### Computed formation energy and band gap on the k-point mesh for crystals that contain silver

Calculated values of the formation energy and band gap on the k-point mesh are reported for 12 crystals that contain silver. VASP was used throughout, with PBE+U as the method. Zero stands for any gap under 0.1 eV.

```
crystal               formation energy (eV/atom)  gap on the k-point mesh (eV)
NiAgGe2O6 (C2/c)                           −1.57                           0.4
Fe2AgF6 (P4_2nm)                           −2.30                           1.7
MnAg3I6O18 (P-1)                           −0.86                           0.8
ScCoAgF6 (P321)                            −2.92                           2.8
Mn3CoAg2O8 (R3m)                           −1.42                           0.4
Rb2CrAg3O4 (Ibam)                          −1.02                           0.0
CrAgAuO4 (Pnma)                            −1.00                           1.5
Ni3AgF7 (Imma)                             −2.07                           2.5
Rb2Co2Ag4O5 (P2_1/c)                       −0.81                           0.8
FeAgSbO4 (P4_322)                          −1.40                           0.1
Gd11Ni4Ag9 (Cmmm)                          −0.30                           0.0
CrAg2F5 (C2/c)                             −2.16                           1.6
```

The highest formation energy in the table is found for Gd11Ni4Ag9 (−0.30 eV/atom), and the lowest for ScCoAgF6 (−2.92 eV/atom). On the whole, crystals with a higher formation energy are found to have a smaller band gap on the k-point mesh.

An exception is found for CrAgAuO4 and NiAgGe2O6. The formation energy of CrAgAuO4 is higher (−1.00 eV/atom against −1.57 eV/atom), yet its band gap on the k-point mesh is larger (1.5 eV against 0.4 eV). A mean formation energy of −2.36 eV/atom is obtained for the 4 crystals that contain fluorine, and one of −1.05 eV/atom for the remaining crystals.